## Density and mean nearest-neighbour distance for crystals that contain calcium: calculated values

Here we have 14 crystals that contain calcium. Their density and mean nearest-neighbour distance were computed with PET-MAD-S 1.6, using UPET. The mean atomic mass simply comes from the formula and is not an output of the calculations. Whether all of these crystals can be made is not something these calculations show. A few of them exist only on paper.

```
crystal      structure  density (g/cm³)  mean atomic mass (u)  mean nearest-neighbour distance (Å)
CaMgH4          P4/mmm             1.77                 11.40                                 2.14
CaH2CClO3         C2/m             2.41                 17.19                                 1.41
SrCa2F6          P-3m1             3.61                 31.31                                 2.36
SrCa3Mg8          P3m1             1.89                 33.52                                 3.31
Sr3CaMg8          P3m1             2.20                 41.45                                 3.37
CaSb2O6          P-31m             5.21                 42.18                                 2.04
CaMgSi2Ge2         R3m             3.46                 44.30                                 2.61
Na2CaIN         P4/mmm             3.34                 45.39                                 2.60
CaZn2Si2          Imm2             4.22                 45.40                                 2.58
CaZn2             Imma             4.60                 56.95                                 2.76
CaY2Se4         spinel             4.12                 76.25                                 2.83
Ca2Cd6SiGe        P4mm             6.10                 85.53                                 2.79
CaSn3       Cu3Au type             6.20                 99.05                                 3.35
BaCaGa2Bi2        P2/m             6.47                122.47                                 2.87
```

At one end of the density range we find BaCaGa2Bi2 with 6.47 g/cm³, and at the other end CaMgH4 with 1.77 g/cm³. The density and the mean atomic mass move in the same direction for most of these crystals, with a higher density generally meaning a higher mean atomic mass. The tendency does not hold for CaSb2O6 and CaY2Se4. The density is 5.21 g/cm³ for CaSb2O6 and 4.12 g/cm³ for CaY2Se4, while the mean atomic mass is 42.18 u and 76.25 u respectively, so the mean atomic mass of CaSb2O6 is lower. Why is CaY2Se4 less dense than CaSb2O6 when its atoms are heavier? Each atom takes up more room (30.752 Å³ against 13.444 Å³), and that explains it. Averaged over the 4 crystals that contain magnesium, the density is 2.33 g/cm³, compared with 4.63 g/cm³ for the rest.